The table lists the density of states near the Fermi level, work function and maximum atomic spin moment of 7 films with (10-10) faces, calculated with PBEsol in SIESTA 5.4.2. The geometries came from an earlier relaxation with PBE.

```
crystal         crystal structure   film  DOS within 0.2 eV of the Fermi level (states/eV per atom)  work function (eV)  max. spin moment of an atom (μB)
NiAu(10-10)                  R-3m  6.5 Å                                                       1.60                5.06                             0.722
CoRu(10-10)                 P-3m1  4.6 Å                                                       1.41                4.76                             1.765
Co2Rh(10-10)            CdI2 type  9.0 Å                                                       1.33                4.43                             1.971
CoRh(10-10)                  R-3m  4.6 Å                                                       1.56                4.55                             2.053
CrSb(10-10)             NiAs type  7.0 Å                                                       0.42                4.81                             3.157
NbMnAs2(10-10)              P-3m1  6.2 Å                                                       0.56                4.74                             3.544
MnCdTe2(10-10)              P-3m1  3.7 Å                                                       0.38                4.60                             4.316
```

In general, the density of states near the Fermi level was lower where the maximum atomic spin moment was larger. An exception appeared between CoRh(10-10) and CoRu(10-10). The maximum atomic spin moment was 2.053 μB for CoRh(10-10) and 1.765 μB for CoRu(10-10), but the density of states near the Fermi level was 1.56 states/eV per atom and 1.41 states/eV per atom, so the density of states near the Fermi level of CoRh(10-10) was higher. NiAu(10-10) had the highest density of states near the Fermi level, at 1.60 states/eV per atom, and MnCdTe2(10-10) the lowest, at 0.38 states/eV per atom.